The table holds calculated minimum direct gaps for 16 crystals that contain selenium. The method was PBE, and the program was GPAW. Unlike the other values, the mean atomic mass follows directly from the formula.

```
crystal          structure  mean atomic mass (u)  minimum direct gap (eV)
MgSe              wurtzite                  51.6                     2.57
Na3CaBiSe4           P-43m                  70.4                     1.96
MgCdSeS               Pmm2                  61.9                     1.59
ScAgSe2               R-3m                  77.7                     1.44
K2Li2GeSe4            Fddd                  53.4                     1.33
Na2LiGa3Se3S3         P31m                  49.6                     1.32
ZnSnSeS               P3m1                  73.8                     1.25
PbSe           zinc blende                 143.1                     1.14
MgPb4Se2S3              Cm                 110.7                     1.04
ZnCdSeS         I2_12_12_1                  72.2                     1.03
Cd3SnSe2S2            P3m1                  84.8                     0.85
LaNbSe4             I4_1/a                  91.3                     0.78
MgHg3Ge2Se8             C2                 100.2                     0.56
Pb6Te3Se2S              C2                 151.3                     0.54
Pb5Se2S3              Imm2                 129.0                     0.47
Ge8Te3Se2S3           C2/m                  76.1                     0.20
```

Of all the crystals, MgSe has the largest minimum direct gap. It is 2.57 eV. At the other end stands Ge8Te3Se2S3, with 0.20 eV. The mean atomic mass and the minimum direct gap mostly move in opposite ways. A crystal with a higher mean atomic mass usually has a smaller minimum direct gap. The trend has exceptions. One is PbSe. Its mean atomic mass is 143.1 u, above the 76.1 u of Ge8Te3Se2S3. But its minimum direct gap, 1.14 eV, is larger than the 0.20 eV of Ge8Te3Se2S3. 3 crystals in the table contain germanium. Their mean minimum direct gap is 0.70 eV. The other crystals have a mean minimum direct gap of 1.23 eV.

These calculations do not show whether all of these crystals can be made. Some exist only on paper.